For 15 films that contain silicon, the minimum direct gap and electron affinity were calculated with HSE06@PBE using GPAW, and the results are collected in the following table. All calculations start from structures relaxed earlier with PBE.

\begin{tabular}{lrrrr}
\hline
crystal & crystal structure & film & minimum direct gap (eV) & electron affinity (eV) \\
\hline
SiO2(001) & P4\_32\_12 & 8.8 Å & 5.51 & 4.0 \\
Si2N2O(110) & Cmc2\_1 & 14.2 Å & 5.37 & 2.5 \\
SiGeO4(010) & P2\_12\_12 & 9.4 Å & 4.99 & 3.8 \\
MgSiO3(100) & C2/m & 20.8 Å & 4.97 & 3.0 \\
LaNbSi2O8(100) & I-4m2 & 10.4 Å & 4.35 & 3.8 \\
MgSiN2(010) & Pna2\_1 & 6.5 Å & 4.26 & 2.4 \\
Si2SnO6(001) & C2/c & 10.2 Å & 3.07 & 5.6 \\
Si2GeN4(010) & P2\_1/m & 6.0 Å & 2.80 & 4.2 \\
Si2Ge(001) & C2/m & 3.8 Å, H-capped & 2.76 & 2.7 \\
ZnSiN2(11-20) & R3m & 4.6 Å & 2.65 & 4.3 \\
BaSiN2(001) & Cmce & 3.8 Å & 2.31 & 1.3 \\
Si4GeSn(100) & Imm2 & 6.0 Å, H-capped & 1.79 & 3.1 \\
SiGe4(001) & C2/m & 16.5 Å, H-capped & 1.41 & 3.5 \\
SiGe3(10-10) & P6\_3mc & 13.9 Å, H-capped & 1.22 & 3.5 \\
SiSnC2(11-20) & R3m & 5.0 Å & 0.79 & 4.4 \\
\hline
\end{tabular}

Comparing electron affinity with minimum direct gap across the table reveals no clear pattern. At one end of the range lies SiO2(001), with a minimum direct gap of 5.51 eV. At the other lies SiSnC2(11-20), with 0.79 eV. The 6 crystals that contain oxygen have a mean minimum direct gap of 4.71 eV, the others one of 2.22 eV.